Calculated quantities: density, elastic constant C12 and longitudinal speed of sound. Set: 11 crystals of space group P4mm. Method: MACE-MPA-0. Program: MACE 0.3.16. Calculations of this kind do not show whether all of these crystals can be made. Some of them exist only on paper.

\begin{tabular}{lrrr}
\hline
crystal & density (g/cm³) & C12 (GPa) & longitudinal speed of sound (km/s) \\
\hline
AlGaAu & 8.7 & 63.4 & 3.10 \\
ZnPdRuPb & 11.8 & 97.8 & 3.52 \\
Mn2AlGaIn2 & 6.7 & 40.6 & 3.86 \\
Ti3Ta2CuPt4 & 14.3 & 141.9 & 4.54 \\
AlNiCuAg & 7.9 & 95.0 & 4.61 \\
CoCu2Mo & 9.2 & 102.2 & 4.85 \\
Ta5Co11 & 12.6 & 180.2 & 4.99 \\
BaCaHf2O6 & 7.2 & 98.2 & 5.46 \\
Ti3CoRuMo & 7.6 & 122.6 & 5.84 \\
Ta3V3N4 & 11.4 & 232.6 & 6.01 \\
AlCoRuGe & 8.5 & 157.0 & 6.36 \\
\hline
\end{tabular}

Longitudinal speed of sound ranges from 3.10 km/s for AlGaAu to 6.36 km/s for AlCoRuGe. Crystals with a higher longitudinal speed of sound mostly have a higher elastic constant C12 as well. BaCaHf2O6 and Ti3Ta2CuPt4 deviate from this tendency. BaCaHf2O6 has the higher longitudinal speed of sound of the two (5.46 km/s against 4.54 km/s), yet its elastic constant C12 is lower than that of Ti3Ta2CuPt4 (98.2 GPa against 141.9 GPa). Splitting the table into the 4 crystals that contain cobalt and the remainder gives mean longitudinal speeds of sound of 5.51 km/s and 4.44 km/s, respectively.